**Computed band gap, formation energy and volume per atom across crystals of space group P3m1 that contain phosphorus**

This page gives calculated band gap, formation energy and volume per atom for 8 crystals of space group P3m1 that contain phosphorus. The calculations were done in Quantum ESPRESSO at the vdW-DF3-opt1 level.

\begin{tabular}{lrrr}
\hline
crystal & band gap (eV) & formation energy (eV/atom) & volume per atom (Å³) \\
\hline
PTeI & 0.8 & -0.135 & 29.12 \\
AlB2SbP2 & 0.4 & -0.021 & 16.84 \\
Al2PN & 0.0 & -0.805 & 15.17 \\
InB2SbP2 & 0.0 & 0.229 & 18.21 \\
SrMg2AsP & 1.3 & -1.032 & 23.68 \\
BaMg2AsP & 1.1 & -1.008 & 25.60 \\
GaB2SbP2 & 0.2 & 0.031 & 16.62 \\
CaMg2AsP & 1.3 & -1.019 & 22.02 \\
\hline
\end{tabular}

There is a rough trend that the volume per atom is larger where the band gap is larger. The trend breaks for CaMg2AsP and PTeI. CaMg2AsP has a band gap of 1.3 eV and PTeI one of 0.8 eV, yet the volume per atom is 22.02 Å³ for CaMg2AsP and 29.12 Å³ for PTeI, so smaller for CaMg2AsP. The 3 crystals that contain boron have a mean volume per atom of 17.22 Å³, the others one of 23.12 Å³.